## Density, formation energy, band gap and volume per atom of crystals of space group F-43m, calculated values

For 11 crystals of space group F-43m, the density, formation energy, band gap and volume per atom were computed with BLYP in SIESTA. The table shows them.

```
crystal    density (g/cm³)  formation energy (eV/atom)  band gap (eV)  volume per atom (Å³)
TiAlNiCu               6.0                       -0.49            0.0                  13.7
MgZnIn4O8              5.8                       -1.76            1.2                  13.9
ZnIn4CuO8              6.1                       -1.37            0.0                  14.0
ZnIn4CdO8              6.2                       -1.53            0.8                  14.6
TiAlCuIr               9.3                       -0.72            0.0                  14.8
MgZrAlIr               8.0                       -0.71            0.8                  17.5
MgZrInIr               9.2                       -0.46            0.6                  19.1
CsRbSiF6               3.4                       -3.25            7.0                  19.5
CsRbVF6                3.5                       -3.20            0.0                  20.5
CsRbGeF6               3.6                       -2.84            5.6                  20.6
TiSiO4                 1.8                       -2.99            3.9                  21.5
```

- Crystals with a higher formation energy mostly have a higher density as well, though not without exceptions.
- TiAlNiCu and ZnIn4CdO8 go against this. The formation energy of TiAlNiCu is higher (-0.49 eV/atom against -1.53 eV/atom), but its density is lower (6.0 g/cm³ against 6.2 g/cm³).
- The formation energy is highest for MgZrInIr (-0.46 eV/atom) and lowest for CsRbSiF6 (-3.25 eV/atom).
- The mean formation energy is -3.10 eV/atom for the 3 crystals that contain rubidium and -1.25 eV/atom for the remainder.

Calculations of this kind do not show whether all of these crystals can be made, and some of them exist only on paper.